### Band gaps of crystals that contain oxygen

The values in the table were obtained from rSCAN calculations in GPAW and cover the band gaps of 7 crystals that contain oxygen. Structural relaxation had been carried out earlier with PBEsol, and the relaxed structures were used as given. No calculation was needed for the mean atomic mass, which followed from the formula.

| crystal | mean atomic mass (u) | band gap (eV) |
|---|---|---|
| Zr2SiGeO8 (I-4) | 34.3 | 4.70 |
| La4LuYO9 (Cm) | 64.2 | 4.33 |
| Sr2HfSnO6 (P4/mmm) | 56.8 | 3.49 |
| Li2O (antifluorite) | 10.0 | 5.74 |
| LiNbO3 (R-3c) | 29.6 | 2.97 |
| TiO2 (I4_1/amd) | 26.6 | 2.53 |
| AlCuO2 (P3m1) | 30.6 | 0.00 |

Li2O gave the largest band gap of all the crystals listed (5.74 eV), and AlCuO2 gave the smallest band gap (0.00 eV). Comparing the mean atomic mass with the band gap gave no clear pattern for the crystals in the table.